For this exercise I calculated the band gap, effective hole mass and effective electron mass of 6 crystals that contain scandium with TPSS, running VASP, and collected the results in the table below. The crystal structures come from an earlier relaxation with PBEsol. Only the mean atomic mass is not a calculated result here. The formula determines it.

```
crystal            mean atomic mass (u)  band gap (eV)  hole mass (mₑ)  electron mass (mₑ)
Sc2AlBiO6 (P-6m2)                    42          1.878           0.903                 0.7
Sc2AlInO6 (P-6m2)                    33          2.641           1.288                 0.5
ScAl2InO6 (P-3m1)                    31          3.053           1.562                 0.4
Y2ScGaN4 (R-3m)                      44          0.576           0.555                 0.3
Sc2GaN3 (I4/mmm)                     34          0.445           0.345                 0.2
Y3Sc2InN6 (Cm)                       46          0.485           0.399                 0.2
```

Sorted by effective hole mass, the crystals stand in exactly the same order as sorted by band gap, without exception. Among the 3 crystals that contain oxygen, the band gap averages 2.524 eV. The remaining crystals average 0.502 eV. The largest band gap in the table belongs to ScAl2InO6 (3.053 eV), the smallest to Sc2GaN3 (0.445 eV).

These results do not show that every crystal here can be made, and a few exist only on paper.